Computed mean nearest-neighbour distance and net spin moment per atom of sheets that contain sulfur

The table lists the mean nearest-neighbour distance and net spin moment per atom of 8 sheets that contain sulfur, which we calculate with LDA in CP2K.

```
crystal             form  mean nearest-neighbour distance (Å)  net moment per atom (μB)
MnPS3       single layer                                2.125                     0.908
MnSiS3      single layer                                2.285                     0.480
VS2         single layer                                2.312                     0.000
Cr3S4       single layer                                2.327                     1.310
V3Se4S2     single layer                                2.356                     0.155
VSbS4       single layer                                2.374                     0.000
CrGaS2Br2       2 layers                                2.413                     0.500
MnBi2Te2S2  single layer                                2.774                     0.714
```

The largest value of the mean nearest-neighbour distance belongs to MnBi2Te2S2 (2.774 Å) and the smallest to MnPS3 (2.125 Å). The mean nearest-neighbour distance does not follow the net spin moment per atom in any clear way across these crystals.